Using GPAW with r2SCAN, we computed the density and band gap of 9 crystals of three elements. The results are listed in the table. The mean atomic mass followed from the formula and was therefore not one of the calculated results.

| crystal | density (g/cm³) | mean atomic mass (u) | band gap (eV) |
|---|---|---|---|
| Pt2SiGe (Pmc2_1) | 12.875 | 122.72 | 0.000 |
| Nb6CN2 (P-31m) | 8.098 | 66.38 | 0.000 |
| Nb3WO8 (Cmmm) | 7.068 | 49.21 | 0.000 |
| Ta4VN5 (P-6m2) | 13.490 | 84.48 | 0.000 |
| NbAlC2 (P4/mmm) | 5.676 | 35.98 | 0.000 |
| Cd3Te2S (P31m) | 5.492 | 104.08 | 0.825 |
| Mg4TeS3 (Amm2) | 2.645 | 40.12 | 2.212 |
| Ca3ZnO4 (Imm2) | 3.408 | 31.20 | 2.740 |
| Mg3ZnO4 (P4/mmm) | 4.448 | 25.29 | 3.355 |

When the crystals were compared, those with a higher density mostly had a smaller band gap. Mg3ZnO4 and Mg4TeS3 went against this. With 4.448 g/cm³, Mg3ZnO4 had a higher density than Mg4TeS3, which had 2.645 g/cm³. Even so, the band gap of Mg3ZnO4, 3.355 eV, was larger than that of Mg4TeS3, 2.212 eV. The highest density in the table was found for Ta4VN5, at 13.490 g/cm³, while the lowest density was that of Mg4TeS3, at 2.645 g/cm³.